Calculated Debye temperature, density and minimum optical phonon frequency of crystals of space group P4/nmm

Each row of the table is one of 17 crystals of space group P4/nmm, with its Debye temperature, density and minimum optical phonon frequency as obtained from SevenNet-0 calculations in SevenNet 0.13.0.

| crystal | elastic Debye temperature (K) | density (g/cm³) | min. optical phonon at Γ (cm⁻¹) |
|---|---|---|---|
| YScN2 | 624 | 5.1 | 131 |
| ScInN2 | 546 | 6.4 | 107 |
| NbWC | 363 | 12.2 | 104 |
| ZrCoBC | 486 | 6.6 | 95 |
| ZrHfN2 | 438 | 10.3 | 75 |
| CoPdGe | 255 | 9.6 | 71 |
| CoNiPt | 300 | 13.8 | 54 |
| ThCo2Ge2 | 218 | 9.9 | 53 |
| PrAl2Ag2 | 180 | 6.5 | 45 |
| ZrNbN2 | 461 | 7.4 | 45 |
| ThSbTe | 164 | 8.8 | 41 |
| BaZnNF | 236 | 5.8 | 41 |
| ThSbS | 207 | 8.3 | 40 |
| ThSbSe | 176 | 8.9 | 40 |
| InAuBi | 92 | 10.5 | 35 |
| MgHgBi | 87 | 9.0 | 27 |
| WO3 | 507 | 6.7 | −33 |

Across most of the table, the crystals with a higher minimum optical phonon frequency are also the ones with a higher Debye temperature. One exception is ThCo2Ge2 compared with WO3: its minimum optical phonon frequency is higher, 53 cm⁻¹ against −33 cm⁻¹, but its Debye temperature of 218 K is lower than the 507 K of WO3.

Taken together, the 5 crystals in the table that contain nitrogen have a mean Debye temperature of 461 K. For the other crystals, the mean is 253 K. The highest Debye temperature in the table belongs to YScN2 (624 K), and the lowest to MgHgBi (87 K). By convention, the phonon frequencies in this table are given as negative when they are imaginary. A structure with such a frequency is not stable in its present form.